**Mean nearest-neighbour distance, formation energy and density for crystals that contain silicon**

Below are the mean nearest-neighbour distance, formation energy and density of 11 crystals that contain silicon. These were computed, not measured. We used PBEsol as run in VASP.

| crystal | mean nearest-neighbour distance (Å) | formation energy (eV/atom) | density (g/cm³) |
|---|---|---|---|
| SiGe2C (Cm) | 2.0233 | 0.46 | 4.454 |
| Hf2TaSiC2 (P3m1) | 2.3110 | -0.85 | 11.988 |
| CoNi2RuSi8 (R3m) | 2.3127 | -0.48 | 5.237 |
| Ni4RuSi10 (R-3m) | 2.3346 | -0.44 | 5.109 |
| TaNiSi2 (Pmm2) | 2.4076 | -0.36 | 9.002 |
| NbNiSi2 (Pmm2) | 2.4112 | -0.43 | 6.350 |
| TiSi (zinc blende) | 2.4771 | 0.68 | 2.695 |
| HfTiNbVSi8 (Cm) | 2.4840 | -0.53 | 5.740 |
| Cu2HgSiTe4 (I-42m) | 2.5798 | -0.09 | 6.567 |
| ZrTa7Si8 (Pmmm) | 2.5832 | -0.33 | 10.502 |
| Ti2Si3Ge (Aem2) | 2.6213 | -0.42 | 4.844 |

Ti2Si3Ge had the largest mean nearest-neighbour distance in the table, 2.6213 Å. SiGe2C had the smallest, 2.0233 Å. No clear pattern connected formation energy with mean nearest-neighbour distance among these crystals.